The table lists the shortest interatomic distance and volume per atom of 16 crystals of space group Fm-3m, as calculated with r2SCAN in the unnamed code. No calculation is involved in the mean atomic mass, which is given by the formula of each crystal.

```
crystal,mean atomic mass (u),shortest distance (Å),volume per atom (Å³)
MoTe2,117,2.88,24.39
WSe2,114,2.71,20.46
WGe2,110,2.63,18.71
Nb3Ru,95,2.79,16.62
Ba2TaBiO6,76,1.99,15.93
NaScTl2F6,59,2.02,15.76
Mg2Sn,56,2.93,25.76
KRb2TlF6,53,2.16,19.98
Rb2InAgF6,51,2.07,17.72
Rb3AsF6,45,2.05,20.22
Al2Cu,39,2.48,15.72
CoSi2,38,2.30,12.51
Mg2OsH6,27,1.68,8.15
Mg2Si,26,2.74,21.23
Be2Si,15,2.29,12.29
Mg2FeH6,12,1.54,7.14
```

The volume per atom ranges from 7.14 Å³ for Mg2FeH6 to 25.76 Å³ for Mg2Sn. A larger volume per atom is in general accompanied by a larger shortest interatomic distance. An exception is formed by Rb3AsF6 and Al2Cu: Rb3AsF6 has the larger volume per atom (20.22 Å³ against 15.72 Å³), yet its shortest interatomic distance is smaller (2.05 Å against 2.48 Å). Nearly equal volume per atom (20.46 Å³ for WSe2, 20.22 Å³ for Rb3AsF6) does not imply similar shortest interatomic distance here, as the values of 2.71 Å and 2.05 Å show.